The following values of the density of states near the Fermi level and work function refer to 11 films that contain arsenic and were obtained from PBE calculations performed with GPAW 26.7.0. Relaxation of the crystal structures had been carried out beforehand with PBEsol.

| crystal | crystal structure | film | DOS within 0.2 eV of the Fermi level (states/eV per atom) | work function (eV) |
|---|---|---|---|---|
| LiSn2As2(11-20) | – | 8 Å, Sn at the surface | 0.3 | 3.90 |
| Ga2AsN(110) | C2/m | 10.2 Å | 0.4 | 4.36 |
| SrAu2As2(100) | P4/nmm | 4.5 Å | 0.4 | 3.89 |
| Pt2BiAs3(001) | – | 11 Å, Bi at the surface | 0.5 | 3.81 |
| CdGeAsP(11-20) | R3m | 6.1 Å | 0.5 | 4.95 |
| ZrCuSiAs(100) | P4/nmm | 5.5 Å | 0.6 | 4.52 |
| Ru2AsP(100) | Pmn2_1 | 8.0 Å | 0.6 | 4.80 |
| Nb2AsP(100) | Imm2 | 8.4 Å | 0.7 | 4.57 |
| MoAs(110) | I4_1md | 5.9 Å | 0.7 | 4.48 |
| LiCoAs(001) | P4/nmm | 18.2 Å | 0.7 | 2.91 |
| Sr4AuAsC2(001) | – | 10 Å, As at the surface | 0.9 | 2.71 |

Comparing the density of states near the Fermi level with the work function across the table reveals no evident trend. Separating the 3 crystals that contain phosphorus from the others gives mean work function values of 4.77 eV and 3.82 eV respectively.